**Calculated elastic constant C33 and volume per atom of crystals of three elements**

The table lists the elastic constant C33 and volume per atom of 6 crystals of three elements, calculated with MACE-MPA-0 in MACE 0.3.16.

| crystal | structure | C33 (GPa) | volume per atom (Å³) |
|---|---|---|---|
| CoNiW2 | P4/mmm | 452.92 | 13.4 |
| La2Be3As4 | P-6m2 | 119.45 | 24.5 |
| Ir4SiGe3 | I4mm | 289.11 | 15.2 |
| GaCuO2 | P4/mmm | 292.01 | 10.5 |
| Ga2BiAs | P3m1 | 78.61 | 28.6 |
| GdGa3B3 | R3m | 92.28 | 17.3 |

Crystals with a larger volume per atom mostly have a lower elastic constant C33. The trend fails for CoNiW2 against GaCuO2. With the larger volume per atom (13.4 Å³ against 10.5 Å³), CoNiW2 has the higher elastic constant C33 (452.92 GPa against 292.01 GPa). Ga2BiAs has the largest volume per atom in the table, 28.6 Å³, and GaCuO2 the smallest, 10.5 Å³.